# Computed formation energy, mean nearest-neighbour distance and density across crystals that contain molybdenum

The table lists the formation energy, mean nearest-neighbour distance and density of 10 crystals that contain molybdenum, calculated with SevenNet-l3i5 in SevenNet. Unlike the other columns, the mean atomic mass comes from the formula alone.

| crystal | formation energy (eV/atom) | mean nearest-neighbour distance (Å) | mean atomic mass (u) | density (g/cm³) |
|---|---|---|---|---|
| TiMoN2 (P6_3/mmc) | -0.9529 | 2.1588 | 43.0 | 7.1 |
| HfNbMo2N4 (P3m1) | -0.7892 | 2.1528 | 64.9 | 10.1 |
| VMoN2 (P-6m2) | -0.6465 | 2.0829 | 43.7 | 7.8 |
| TiMo3CN3 (P3m1) | -0.6172 | 2.1652 | 48.7 | 7.9 |
| TiMoSi2 (Pmn2_1) | -0.5825 | 2.5104 | 50.0 | 5.7 |
| MoP4 (C2/c) | -0.3690 | 2.2488 | 44.0 | 4.5 |
| Al6WMo (P4/mmm) | -0.3060 | 2.6951 | 55.2 | 6.1 |
| RuMo (WC type) | 0.0430 | 2.7472 | 98.5 | 11.0 |
| RuMo (P4/mmm) | 0.0573 | 2.7537 | 98.5 | 11.0 |
| RuMo (P-3m1) | 0.2434 | 2.6588 | 98.5 | 10.7 |

The formation energy and the mean nearest-neighbour distance broadly move together: crystals with a higher formation energy generally have a larger mean nearest-neighbour distance. For VMoN2 and TiMoN2 the order is different: VMoN2 has the higher formation energy (-0.6465 eV/atom versus -0.9529 eV/atom), while its mean nearest-neighbour distance (2.0829 Å) is smaller than that of TiMoN2 (2.1588 Å).

Averaged over the 3 crystals that contain ruthenium, the formation energy is 0.1146 eV/atom. The remaining crystals average -0.6090 eV/atom. Of all the entries, RuMo (P-3m1) has the highest formation energy, at 0.2434 eV/atom. The lowest formation energy, -0.9529 eV/atom, is found for TiMoN2.